## Calculated values of layer spacing, mean nearest-neighbour distance and energy above the bulk for sheets that contain tungsten

For 7 sheets that contain tungsten I calculated the layer spacing, mean nearest-neighbour distance and energy above the bulk with PET-OMAD-S+D3(BJ), running the calculations in UPET. The results are in the table that follows.

| crystal | form | layer spacing (Å) | mean nearest-neighbour distance (Å) | energy above the bulk (J/m²) |
|---|---|---|---|---|
| WTeSe | 4 layers | 6.4519 | 2.582 | 1.066 |
| WMoSe4 | 2 layers | 6.2301 | 2.506 | 0.923 |
| W2Mo2SeS7 | 2 layers | 5.9009 | 2.393 | 0.925 |
| WMo2S6 | 3 layers | 5.8210 | 2.382 | 0.932 |
| WMoS4 | 2 layers | 5.8788 | 2.383 | 0.936 |
| WMoO4 | 2 layers | 5.0544 | 2.013 | 0.611 |
| WSe2 | 2 layers | 6.2443 | 2.512 | 0.952 |

The highest energy above the bulk in the table belongs to WTeSe, at 1.066 J/m², and the lowest to WMoO4, at 0.611 J/m². On the whole, the energy above the bulk is higher where the mean nearest-neighbour distance is larger, though not in every case. WMoSe4 and WMo2S6 go against this: with 2.506 Å against 2.382 Å, WMoSe4 has the larger mean nearest-neighbour distance, while its energy above the bulk (0.923 J/m²) is lower than that of WMo2S6 (0.932 J/m²). The 4 crystals that contain selenium have a mean energy above the bulk of 0.967 J/m², the others one of 0.826 J/m².